Minimum direct gaps of crystals that contain germanium

Here we give the minimum direct gaps of 7 crystals that contain germanium. The values come from AM05 calculations in VASP 6.6.1. We did not relax the structures again. They had been relaxed with PBE before. Unlike the other columns, the mean atomic mass follows directly from the formula.

```
crystal	structure	minimum direct gap (eV)	mean atomic mass (u)
ZrSiGeO6	P2	4.6	32.0
Sc2SiGeO7	Cm	4.5	27.5
Zr3GeO8	I-42m	4.1	39.5
SiGeO4	C2	4.0	27.5
Ga2SiGeO7	Cm	2.5	32.0
VGe2SbO6	Amm2	1.7	41.4
SiGe	P3m1	0.7	50.4
```

In most cases, a crystal with a larger minimum direct gap has a lower mean atomic mass. This is a tendency, not a law. Among the departures from this tendency is ZrSiGeO6. Its minimum direct gap of 4.6 eV exceeds the 4.0 eV of SiGeO4, whereas its mean atomic mass (32.0 u) is higher than the 27.5 u found for SiGeO4. The minimum direct gap ranges from 0.7 eV for SiGe to 4.6 eV for ZrSiGeO6.